**Calculated density of states near the Fermi level, substitution energy and change in volume per atom for potassium-doped crystals**

We calculated density of states near the Fermi level, substitution energy and change in volume per atom for 7 potassium-doped crystals with r2SCAN in the unnamed code, and the results are collected in the table below.

| crystal | crystal structure | defect | DOS within 0.4 eV of the Fermi level (states/eV per atom) | substitution energy (eV) | change in volume (%) |
|---|---|---|---|---|---|
| CsAgF3 | I4/mcm | K-doped, cell of 30 atoms | 0.3 | 0.229 | -1.7 |
| BaGa6Ir | P4/mmm | K-doped, cell of 32 atoms | 0.4 | 1.707 | -0.4 |
| Ba3Al3Ga2 | P6_3/mmc | K-doped, cell of 32 atoms | 0.4 | 1.218 | -0.1 |
| BaPd2As2 | I4/mmm | K-doped, cell of 25 atoms | 0.5 | 1.819 | -0.5 |
| BaSi2 | P6/mmm | K-doped, cell of 36 atoms | 0.5 | 1.467 | -0.4 |
| La5Pb3 | P6_3/mcm | K-doped, cell of 32 atoms | 0.8 | 1.147 | 0.6 |
| Ba3P | P6_3/mcm | K-doped, cell of 24 atoms | 1.0 | 0.552 | 0.3 |

In most cases a larger change in volume per atom goes along with a higher density of states near the Fermi level. K-doped Ba3Al3Ga2 and K-doped BaPd2As2 are a case where it does not hold. K-doped Ba3Al3Ga2 has -0.1 % for change in volume per atom and K-doped BaPd2As2 has -0.5 %, yet the density of states near the Fermi level of K-doped Ba3Al3Ga2 is lower, at 0.4 states/eV per atom against 0.5 states/eV per atom. For change in volume per atom, the range runs from -1.7 % for K-doped CsAgF3 up to 0.6 % for K-doped La5Pb3.

We treat the defects as neutral and take the pure elements as the source and sink for exchanged atoms.